For 6 crystals that contain strontium, the minimum optical phonon frequency and basal-plane Drude plasma energy were calculated with PBEsol using VASP 6.6.1. The results are given in the table below.

| crystal | structure | min. optical phonon at Γ (cm⁻¹) | basal-plane Drude plasma energy (eV) |
|---|---|---|---|
| Sr2N | R-3m | 101.4 | 3.013 |
| SrSi2 | I4_1/amd | 126.3 | 3.905 |
| SrAlSi | P-6m2 | 116.1 | 4.362 |
| SrGa2Au3 | P6/mmm | 33.0 | 4.402 |
| SrNi2Ge2 | I4/mmm | 71.5 | 5.298 |
| SrCu2Ge2 | I4/mmm | 49.6 | 5.333 |

The highest minimum optical phonon frequency in the set belonged to SrSi2, at 126.3 cm⁻¹, while SrGa2Au3 had the lowest minimum optical phonon frequency, at 33.0 cm⁻¹. The basal-plane Drude plasma energy tended to be lower where the minimum optical phonon frequency was higher, with some exceptions. The trend was broken by SrSi2 and Sr2N: although the minimum optical phonon frequency was higher for SrSi2 (126.3 cm⁻¹) than for Sr2N (101.4 cm⁻¹), the basal-plane Drude plasma energy of SrSi2 was higher, at 3.905 eV against 3.013 eV.